# Crystals of three elements: volumes per atom

For 11 crystals of three elements, I give the volumes per atom below. These are calculated values, obtained with PET-MAD-S 1.6 as implemented in UPET. The mean atomic mass is not a calculated result. It follows directly from the formula.

```
crystal            mean atomic mass (u)  volume per atom (Å³)
SnPb2Se3 (Immm)                  128.34                28.919
CsCd4As3 (P4/mmm)                100.91                28.041
Cd2AsCl (R3m)                     83.80                29.271
TiPdGe (P-62m)                    75.64                15.536
AlCu2Ag2 (R3m)                    73.96                14.728
Si4GeSn3 (Cm)                     67.64                25.713
HfTi3Si4 (Pmmm)                   54.30                15.213
WMoO6 (P2_1)                      46.97                13.706
ZnSiP2 (P3m1)                     38.85                19.117
NaNbN2 (R-3m)                     35.98                11.883
MgZn2O3 (Cmc2_1)                  33.84                11.809
```

The mean atomic mass and the volume per atom tend to rise together in this table. Compare AlCu2Ag2 with ZnSiP2: AlCu2Ag2 has the higher mean atomic mass (73.96 u versus 38.85 u), but a volume per atom (14.728 Å³) that is smaller than that of ZnSiP2 (19.117 Å³). For volume per atom, the range runs from 11.809 Å³ for MgZn2O3 up to 29.271 Å³ for Cd2AsCl.